# Calculated net spin moments per atom across crystals that contain iron

Using Quantum ESPRESSO with BLYP, we calculated the net spin moments per atom of 8 crystals that contain iron, and the results are collected in the table. Prior to these calculations, PBEsol was used to relax the structures. Mean atomic mass is not a calculated result but follows from the chemical formula.

| crystal | structure | net moment per atom (μB) | mean atomic mass (u) |
|---|---|---|---|
| Mn2FeC6N6 | P-31m | 0.7 | 21.5 |
| Be2Fe | P6_3/mmc | 0.6 | 24.6 |
| Mn2FeP6C6 | P-31m | 0.1 | 28.2 |
| Fe2MoB4 | Immm | 0.2 | 35.8 |
| BaFeO3 | cubic perovskite | 0.7 | 48.2 |
| AlFeBi2O6 | R3 | 0.5 | 59.7 |
| FeGe | P2_13 | 0.5 | 64.2 |
| AlFeBi2S6 | R3 | 0.5 | 69.3 |

Between net spin moment per atom and mean atomic mass, the table shows no evident link.